This table holds calculated lattice parameter a, density and formation energy for 7 crystals of space group Cmm2 that contain oxygen. The calculations used PBE and were run in the unnamed code. Mean atomic masses are taken from the formulas and are not calculated results. PBE usually gives volumes slightly larger than measured, and so densities slightly too low. These results say nothing about whether every crystal here can be made. Some are known only from calculations.

```
crystal     a (Å)  density (g/cm³)  mean atomic mass (u)  formation energy (eV/atom)
Ti2Sn3O10    6.72              5.7                 40.79                     -2.1479
HfTi2NbO8    6.69              5.9                 41.26                     -2.9866
HfTi2WO8     6.66              7.1                 48.84                     -2.7878
SiGeSn2O8    6.49              6.1                 38.84                     -1.7744
HfSiGeSnO8   6.47              6.8                 43.83                     -2.1913
Cu2Ag2SO     6.29              5.7                 65.15                     -0.1896
ZrTi2Pb3O9   5.57              7.4                 63.50                     -2.3631
```

At the top of the lattice parameter a range is Ti2Sn3O10 with 6.72 Å, and at the bottom is ZrTi2Pb3O9 with 5.57 Å. Where the lattice parameter a is larger, the mean atomic mass is mostly lower. HfTi2NbO8 does not follow this: its lattice parameter a is larger than that of SiGeSn2O8 (6.69 Å against 6.49 Å), yet its mean atomic mass is higher (41.26 u against 38.84 u). The 3 crystals that contain hafnium have a mean lattice parameter a of 6.61 Å, the others a mean of 6.27 Å.